# A table of maximum zone-centre phonon frequency without LO shift and bulk modulus for crystals of space group P4/mmm that contain silicon

The table below collects the maximum zone-centre phonon frequency without LO shift and bulk modulus for 7 crystals of space group P4/mmm that contain silicon, computed with PBEsol in VASP.

| crystal | max. phonon at Γ, no LO shift (cm⁻¹) | bulk modulus (GPa) |
|---|---|---|
| Mn2CdSi | 373 | 147 |
| HfTaSi2 | 394 | 148 |
| CoPdSi4 | 396 | 164 |
| CoPtSi4 | 419 | 178 |
| Co2IrSi3 | 420 | 252 |
| CoNiSi4 | 429 | 183 |
| ZrSiC2 | 658 | 205 |

If we look down the bulk modulus column, Co2IrSi3 has the highest bulk modulus, 252 GPa, while Mn2CdSi has the lowest bulk modulus, 147 GPa. As a rough rule in this table, a higher bulk modulus goes along with a higher maximum zone-centre phonon frequency without LO shift, with some exceptions. Take Co2IrSi3 and CoNiSi4, though. The bulk modulus of Co2IrSi3 is higher, 252 GPa to 183 GPa, but its maximum zone-centre phonon frequency without LO shift, at 420 cm⁻¹, is lower than the 429 cm⁻¹ of CoNiSi4. Swap one element for the next one down its group, keep the rest, and the bulk modulus neither rises nor falls all the way: CoNiSi4 183 GPa, CoPdSi4 164 GPa, CoPtSi4 178 GPa.